### Comparing minimum direct gaps in crystals of space group Cm

The table below collects the minimum direct gaps for 17 crystals of space group Cm, computed with HSE06 in VASP. Before any of these calculations, the crystal structures had been relaxed with r2SCAN, which is another method. The mean atomic mass column isn't a calculated result, since it simply follows from the formula.

| crystal | minimum direct gap (eV) | mean atomic mass (u) |
|---|---|---|
| LuNb2AlO8 | 5.0 | 43 |
| ScAlO3 | 4.9 | 24 |
| ScGa3O6 | 4.6 | 35 |
| Al3InN4 | 3.5 | 31 |
| BaSrAs2O6 | 2.9 | 47 |
| AlGaIn2N4 | 1.8 | 48 |
| B3SbAsP | 1.7 | 43 |
| Y2Sc3AlN6 | 1.6 | 35 |
| In2Se2S | 1.3 | 84 |
| Al4Sb2AsP | 1.1 | 57 |
| Ge2Bi2Te4S | 0.9 | 123 |
| AlGaIn2Sb2As2 | 0.7 | 90 |
| Al4In2P5N | 0.7 | 42 |
| GeBi2Te2S2 | 0.6 | 116 |
| Sn2Sb2Te3S2 | 0.5 | 103 |
| In5SbAs3P | 0.4 | 95 |
| Ga6Sb3As2P | 0.4 | 80 |

Most of the time, the crystal with the larger minimum direct gap is the one with the lower mean atomic mass. One exception is Ge2Bi2Te4S against Ga6Sb3As2P: Ge2Bi2Te4S has the larger minimum direct gap (0.9 eV against 0.4 eV), yet its mean atomic mass is higher, 123 u against 80 u. If we take just the 4 crystals that contain oxygen, their minimum direct gap averages 4.3 eV, against 1.2 eV for the other crystals.